This table gives the volume per atom and minimum optical phonon frequency of 13 crystals of two elements. The values come from PET-MAD-S 1.6 calculations run in UPET 0.3.1.

| crystal | structure | volume per atom (Å³) | min. optical phonon at Γ (cm⁻¹) |
|---|---|---|---|
| NbN | NiAs type | 10.7 | 174.8 |
| WSi2 | P6_222 | 13.3 | 152.6 |
| Ge5C3 | Pm | 14.3 | 100.2 |
| AlAg | Pmmn | 16.4 | 92.5 |
| Ti3Au | Pm-3n | 16.6 | 101.0 |
| NbW3 | Ama2 | 16.7 | 101.4 |
| TaAg2 | P6_422 | 17.3 | -75.2 |
| Cd2Pt | antifluorite | 21.7 | 125.5 |
| SiGe2 | C2/m | 21.9 | 91.2 |
| PtSb2 | Pa-3 | 23.1 | 68.8 |
| La3Ge7 | Cmmm | 23.4 | -91.9 |
| PtBi2 | Pa-3 | 25.8 | 41.5 |
| Nb2S5 | Pbam | 27.5 | -33.7 |

Nb2S5 has the largest volume per atom, with 27.5 Å³. NbN has the smallest, with 10.7 Å³. A higher minimum optical phonon frequency tends to go with a smaller volume per atom. The rule does not hold for every pair. Cd2Pt and AlAg go against this tendency. Cd2Pt has the higher minimum optical phonon frequency of the two (125.5 cm⁻¹ against 92.5 cm⁻¹). Yet its volume per atom is larger (21.7 Å³ against 16.4 Å³). Some phonon frequencies in the table may be negative. These are imaginary frequencies. Their presence means that the structure is unstable in the form given.